For 7 crystals that contain indium, the band gap and volume per atom were calculated with VASP at the LDA level. The results are given in the table. The mean atomic mass is not a result of the calculations but follows directly from the chemical formula.

```
crystal,structure,mean atomic mass (u),band gap (eV),volume per atom (Å³)
Ga7InN8,P3m1,44.68,1.0,11.563
GaIn2N3,I4/mmm,56.90,0.4,11.367
ScInSe2,I4/mcm,79.43,0.3,24.989
Y2GaInS6,P-6m2,55.47,0.3,22.691
Ga5InAs3P3,P3m1,65.09,0.2,21.649
GaInAg2Te4,Ama2,113.84,0.0,30.731
AlInSbN,R3m,69.39,0.0,20.863
```

A higher mean atomic mass is, in most cases, accompanied by a smaller band gap. A departure from this tendency is seen for ScInSe2 and Ga5InAs3P3. Although the mean atomic mass of ScInSe2 (79.43 u) is higher than that of Ga5InAs3P3 (65.09 u), its band gap is larger, at 0.3 eV against 0.2 eV.